Crystals of space group P3m1: formation energy, effective electron mass and density

The following table contains calculated formation energy, effective electron mass and density for 11 crystals of space group P3m1. The calculations used PBE as implemented in CP2K.

| crystal | formation energy (eV/atom) | electron mass (mₑ) | density (g/cm³) |
|---|---|---|---|
| AlIn2AsP2 | -0.32 | 0.05 | 4.3 |
| Ga2AsP | -0.39 | 0.06 | 4.5 |
| Zn2TeSe | -0.63 | 0.07 | 5.2 |
| Zn3Te2Se | -0.55 | 0.08 | 5.3 |
| AlGaInN3 | -0.52 | 0.13 | 5.4 |
| MgZnCd2S4 | -0.88 | 0.16 | 3.8 |
| ZnSiN2 | -0.45 | 0.24 | 4.7 |
| Sc2InN3 | -1.10 | 0.27 | 4.5 |
| Ba2TeO | -1.80 | 0.32 | 4.3 |
| Ca3Se2S | -1.97 | 0.58 | 3.3 |
| Ca2SbI | -1.28 | 0.68 | 3.4 |

The formation energy tends to fall as the effective electron mass rises across the table. ZnSiN2 departs from this tendency: its effective electron mass is larger than that of Zn2TeSe (0.24 mₑ against 0.07 mₑ), yet its formation energy is higher (-0.45 eV/atom against -0.63 eV/atom). The highest and lowest values of the formation energy are those of AlIn2AsP2 (-0.32 eV/atom) and Ca3Se2S (-1.97 eV/atom). It cannot be inferred from these calculations that all of the crystals are obtainable in practice, and some have so far been proposed only theoretically.